## Density, band gap and volume per atom across crystals of space group Fm-3m

The table lists density, band gap and volume per atom for 7 crystals of space group Fm-3m, calculated with r2SCAN in VASP 6.6.1.

| crystal | density (g/cm³) | band gap (eV) | volume per atom (Å³) |
|---|---|---|---|
| Mg2CdH6 | 3.3 | 0.00 | 9.3 |
| Ba2TaRuO6 | 8.1 | 0.00 | 13.4 |
| AgW3 | 16.9 | 0.00 | 16.2 |
| K2PbF6 | 4.3 | 4.20 | 17.2 |
| Cs2PtBr6 | 5.0 | 1.58 | 35.0 |
| Cs2LiLaBr6 | 4.1 | 4.44 | 36.1 |
| Cs3BiCl6 | 3.3 | 4.41 | 41.7 |

Where the band gap is larger, the volume per atom is mostly larger as well. K2PbF6 departs from this. Its band gap is larger than that of Cs2PtBr6 (4.20 eV against 1.58 eV), yet its volume per atom is smaller (17.2 Å³ against 35.0 Å³). Of the crystals listed, 3 contain caesium. Their mean band gap is 3.48 eV, compared with 1.05 eV for the others.